Platinum-doped crystals and their calculated density of states near the Fermi level and substitution energy

The values in the table come from r2SCAN calculations in VASP and give the density of states near the Fermi level and substitution energy of 14 platinum-doped crystals.

| crystal | crystal structure | defect | DOS within 0.4 eV of the Fermi level (states/eV per atom) | substitution energy (eV) |
|---|---|---|---|---|
| MoN | P6_3/mmc | Pt-doped, cell of 32 atoms | 0.40 | 4.4 |
| NiSi | P2_13 | Pt-doped, cell of 32 atoms | 0.34 | 0.4 |
| Ti5Ni4P4 | I4/m | Pt-doped, cell of 26 atoms | 0.64 | 0.3 |
| VIr3 | Cu3Au type | Pt-doped, cell of 32 atoms | 0.60 | 0.1 |
| AgPd2Sn | P4/mmm | Pt-doped, cell of 32 atoms | 0.47 | 0.1 |
| FeCo3 | P4/mmm | Pt-doped, cell of 32 atoms | 0.76 | 0.1 |
| Pd2Si | P-62m | Pt-doped, cell of 27 atoms | 0.21 | −0.2 |
| Ni4W | I4/m | Pt-doped, cell of 30 atoms | 0.95 | −0.3 |
| Ir5Sn7 | I4mm | Pt-doped, cell of 36 atoms | 0.32 | −0.3 |
| IrSn2 | fluorite | Pt-doped, cell of 24 atoms | 0.39 | −0.6 |
| TiCo2 | cubic Laves | Pt-doped, cell of 24 atoms | 1.33 | −0.7 |
| Ta2Ni | I4/mcm | Pt-doped, cell of 24 atoms | 0.83 | −0.8 |
| LuCu5 | F-43m | Pt-doped, cell of 24 atoms | 0.44 | −1.3 |
| CuSn | NiAs type | Pt-doped, cell of 32 atoms | 0.30 | −1.3 |

Pt-doped TiCo2 has the highest density of states near the Fermi level in the table, 1.33 states/eV per atom, and Pt-doped Pd2Si has the lowest, 0.21 states/eV per atom. The table shows no clear relation between the density of states near the Fermi level and the substitution energy. For the crystals that contain tin, 4 in number, the mean density of states near the Fermi level is 0.37 states/eV per atom, while the remaining crystals average 0.65 states/eV per atom.